The following table brings together 8 crystals that contain niobium, with elastic constant C12 and basal-plane thermal expansion coefficient at 300 K for each, as calculated with PBEsol in the program Quantum ESPRESSO.

\begin{tabular}{lrrr}
\hline
crystal & structure & C12 (GPa) & basal-plane thermal expansion coefficient at 300 K (×10⁻⁶/K) \\
\hline
NbC & WC type & 178.8 & 6.7 \\
NbC & NiAs type & 176.6 & 4.8 \\
NbAlRu2 & P4/mmm & 161.2 & 6.5 \\
NbRh & P4/mmm & 135.3 & 9.6 \\
NaNbO2 & P6\_3/mmc & 110.8 & 7.2 \\
LiNbS2 & P6\_3/mmc & 54.0 & 7.8 \\
NaNbS2 & P6\_3/mmc & 52.2 & 8.1 \\
KNbS2 & P6\_3/mmc & 51.5 & 8.0 \\
\hline
\end{tabular}

The largest basal-plane thermal expansion coefficient at 300 K in the table belongs to NbRh, at 9.6 ×10⁻⁶/K, while NbC (NiAs type) sits at the other end with 4.8 ×10⁻⁶/K. The basal-plane thermal expansion coefficient at 300 K and the elastic constant C12 tend to pull in opposite directions: where the basal-plane thermal expansion coefficient at 300 K is larger, the elastic constant C12 is usually lower.

The comparison between NbRh and LiNbS2 breaks the pattern. The basal-plane thermal expansion coefficient at 300 K is 9.6 ×10⁻⁶/K for NbRh and 7.8 ×10⁻⁶/K for LiNbS2, but the elastic constant C12 of NbRh, 135.3 GPa, is higher than the 54.0 GPa found for LiNbS2. Replacing a single element with the next one down its group does not change the basal-plane thermal expansion coefficient at 300 K in one consistent direction: LiNbS2 7.8 ×10⁻⁶/K, NaNbS2 8.1 ×10⁻⁶/K, KNbS2 8.0 ×10⁻⁶/K.